Minimum direct gap, electron affinity and ionisation energy of films that contain oxygen

Below are the minimum direct gap, electron affinity and ionisation energy of 20 films that contain oxygen. They come from PBE calculations in Quantum ESPRESSO 7.5.

```
crystal          crystal structure                     film  minimum direct gap (eV)  electron affinity (eV)  ionisation energy (eV)
La2O3(0001)                  P-3m1                   18.5 Å                    4.031                     1.5                     5.5
LiAlO2(001)               P4_12_12                    7.9 Å                    3.752                     2.5                     6.3
TaAlO4(110)                 I4_1md                    6.9 Å                    3.427                     4.5                     8.0
ScAlGa2O6(100)                   –  12 Å, Sc at the surface                    3.359                     3.2                     6.5
MgSiO3(001)                   C2/c                    9.9 Å                    3.140                     3.2                     6.2
HfTiO4(001)                   C2/m                   13.0 Å                    3.089                     5.3                     8.4
TiSnO4(100)                  I-4m2                    7.8 Å                    3.005                     4.5                     7.1
SiGeO4(010)                 P2_1/c                    6.6 Å                    2.893                     5.6                     8.5
VAlO4(100)                   I-4m2                    3.7 Å                    2.888                     5.0                     7.8
Li2O(311)             antifluorite                   12.6 Å                    2.884                     1.6                     4.2
MoPbO4(001)                 I4_1/a                   15.4 Å                    2.882                     4.4                     7.2
V2Tl4O7(10-10)               P-3m1                   10.5 Å                    2.776                     3.0                     5.8
NbVO5(100)                  Pmn2_1                    3.7 Å                    2.479                     4.6                     7.1
SrCaTi2O6(100)               I-42m                    8.2 Å                    2.431                     3.6                     6.1
AlGa2InO6(100)                   –  12 Å, In at the surface                    2.325                     4.3                     6.6
TiO2(101)                   rutile                   12.5 Å                    1.958                     4.6                     6.6
Ge5S4O6(0001)                    –   10 Å, S at the surface                    1.887                     4.3                     5.5
Zr2Sn3O10(110)                   –   7 Å, Zr at the surface                    1.885                     4.0                     5.9
ScZnInO4(11-20)                R3m                    6.9 Å                    1.787                     3.7                     5.5
ZnO(110)                         –  10 Å, Zn at the surface                    1.171                     4.8                     6.0
```

For electron affinity, SiGeO4(010) stands at the top with 5.6 eV. La2O3(0001) stands at the bottom with 1.5 eV. The ionisation energy largely follows the electron affinity. Crystals with a larger electron affinity mostly show a higher ionisation energy. An exception is Ge5S4O6(0001). Its electron affinity of 4.3 eV is larger than the 2.5 eV of LiAlO2(001). Its ionisation energy of 5.5 eV is lower than the 6.3 eV of LiAlO2(001). Likewise, ZnO(110) has a larger electron affinity than AlGa2InO6(100) (4.8 eV vs. 4.3 eV) but a lower ionisation energy (6.0 eV vs. 6.6 eV).